### Computed maximum shift of a host atom and outward shift of the neighbours: point defects in crystals that contain titanium

For this exercise we took 19 point defects in crystals that contain titanium and calculated their maximum shift of a host atom and outward shift of the neighbours with SevenNet-0, using SevenNet 0.13.0. The results are in the table.

```
crystal     crystal structure                                                                  defect  max. shift of a host atom (Å)  mean outward shift of neighbours (Å)
ZrHfTi2O8                 I-4                       Zr-on-Ti antisite (site 2 of 2), cell of 24 atoms                          0.175                                 0.161
La2Ti2O7               Cmc2_1                              La vacancy (7-fold site), cell of 43 atoms                          0.367                                 0.159
CaTiO3       cubic perovskite                                             O vacancy, cell of 39 atoms                          0.265                                 0.086
Hf3Ti3N4O6               Amm2               Hf-on-Ti antisite (next to 3 N and 3 O), cell of 48 atoms                          0.108                                 0.059
TiN                 rock salt                                            Ti vacancy, cell of 31 atoms                          0.058                                 0.055
Ba2ZrTiO6               Fm-3m                                            Ba vacancy, cell of 29 atoms                          0.084                                 0.054
Zr2TiSe6                    –                                     Ti vacancy, sheet, cell of 35 atoms                          0.162                                 0.043
Zr2HfTi3N6                 Cm               N vacancy (next to 1 Hf, 3 Ti and 2 Zr), cell of 35 atoms                          0.092                                 0.031
Ti                        hcp  Ti vacancy, +2.4% biaxial strain in the (0001) plane, cell of 35 atoms                          0.097                                 0.017
TiBe12                 I4/mmm                             Be vacancy (14-fold site), cell of 51 atoms                          0.188                                 0.001
TiAl4                    Immm                                     Al-on-Ti antisite, cell of 35 atoms                          0.200                                −0.010
ZrTi2Pb3O9               P4mm                               O vacancy (site 1 of 6), cell of 29 atoms                          0.093                                −0.015
Ti4Nb3Al9              P4/mmm                              Nb vacancy (site 1 of 2), cell of 31 atoms                          0.044                                −0.023
ZrHfTi2W8                P3m1        W-on-Ti antisite (next to 3 Ti, 12 W and 1 Zr), cell of 36 atoms                          0.045                                −0.024
Hf3Ti2Ga3            P6_3/mcm                                            Ti vacancy, cell of 31 atoms                          0.062                                −0.049
HfTi2                   P-3m1                    Ti vacancy (next to 3 Hf and 9 Ti), cell of 23 atoms                          0.183                                −0.063
TiSn3O8                  C222                       Ti-on-Sn antisite (site 1 of 2), cell of 36 atoms                          0.098                                −0.079
Ti2MnCdO6                  Pc                                     Ti-on-Cd antisite, cell of 40 atoms                          0.377                                −0.165
TiIr2WO8                 Immm                O vacancy (next to 1 Ir, 1 Ti and 1 W), cell of 23 atoms                          0.598                                −0.208
```

We looked for a trend between the maximum shift of a host atom and the outward shift of the neighbours and did not find one in this table. The largest outward shift of the neighbours in the table belonged to the Zr-on-Ti antisite in ZrHfTi2O8, with 0.161 Å, and the smallest to the O vacancy in TiIr2WO8, with −0.208 Å.